Calculations with LDA in CP2K 2026.2 gave the maximum gap near the Fermi level and maximum atomic spin moment of 8 point defects in crystals that contain silicon, which are collected in this table. The geometries used here came from an earlier relaxation with PBEsol.

<table>
<tr><th>crystal</th><th>crystal structure</th><th>defect</th><th>max. gap near the Fermi level (eV)</th><th>max. spin moment of an atom (μB)</th></tr>
<tr><td>SiGeO4</td><td>C222_1</td><td>Ga-doped, cell of 24 atoms</td><td>4.2</td><td>0.18</td></tr>
<tr><td>Si3N4</td><td>I-43d</td><td>N vacancy, cell of 27 atoms</td><td>1.8</td><td>0.25</td></tr>
<tr><td>In2SiGeO7</td><td>Cm</td><td>Al-doped, cell of 44 atoms</td><td>2.0</td><td>0.41</td></tr>
<tr><td>ZrSi3Ge2N8</td><td>Pm</td><td>N vacancy (site 1 of 8), cell of 41 atoms</td><td>0.8</td><td>0.43</td></tr>
<tr><td>SiGeN2O</td><td>Cm</td><td>Sb-doped, cell of 30 atoms</td><td>1.6</td><td>0.47</td></tr>
<tr><td>Si2GeN4</td><td>P2_1/m</td><td>C-doped, cell of 28 atoms</td><td>2.8</td><td>0.73</td></tr>
<tr><td>Si3GeO8</td><td>C2/m</td><td>6.25% N</td><td>2.7</td><td>0.84</td></tr>
<tr><td>TiSiO4</td><td>P2</td><td>N-doped, cell of 36 atoms</td><td>2.7</td><td>0.86</td></tr>
</table>

No crystal in the table had a maximum gap near the Fermi level above that of Ga-doped SiGeO4, which was 4.2 eV, or below that of the N vacancy in ZrSi3Ge2N8, which was 0.8 eV. Sorting the crystals by maximum atomic spin moment did not bring the maximum gaps near the Fermi level into any clear order.